# Results for films with (100) faces: band gap, ionisation energy, electron affinity and surface energy

Below, the band gap, ionisation energy, electron affinity and surface energy are listed for 11 films with (100) faces. These values were obtained from calculations with PBE in ABINIT.

```
crystal	crystal structure	film	band gap (eV)	ionisation energy (eV)	electron affinity (eV)	surface energy (J/m²)
AlB2N3(100)	I-4m2	6.8 Å	1.459	5.413	3.95	2.0
AlGa4P5(100)	Imm2	5.8 Å	0.528	5.481	4.95	0.8
HfTiO4(100)	P2_1	14.8 Å	2.365	7.271	4.91	1.2
Pb5Te2Se3(100)	C2/m	12.9 Å	0.650	4.684	4.03	0.3
CsClO3(100)	Pmn2_1	16.4 Å	5.199	6.260	1.06	0.1
In3SbP2(100)	Imm2	8.7 Å	1.046	4.985	3.94	0.4
LiAgF2(100)	Pmn2_1	7.8 Å	1.271	5.957	4.69	0.3
Li4AgCl5(100)	I4/mmm	3.7 Å	3.303	6.372	3.07	0.2
MgZnF4(100)	P-42_1m	9.5 Å	4.546	8.956	4.41	0.5
BaHCl(100)	P4/nmm	4.4 Å	3.986	5.650	1.66	0.3
SiO2(100)	Pna2_1	10.3 Å	2.263	6.958	4.70	1.9
```

The ionisation energy and the band gap broadly rise together: the crystals with a higher ionisation energy mostly have a larger band gap. This does not hold for HfTiO4(100) and CsClO3(100). The ionisation energy of HfTiO4(100) is higher (7.271 eV against 6.260 eV), but its band gap is smaller, at 2.365 eV against 5.199 eV. A further exception is found for SiO2(100) and BaHCl(100): SiO2(100) has the higher ionisation energy (6.958 eV against 5.650 eV), yet its band gap is smaller than that of BaHCl(100) (2.263 eV against 3.986 eV). The mean band gap is 4.163 eV among the 3 crystals that contain chlorine and 1.766 eV among the others.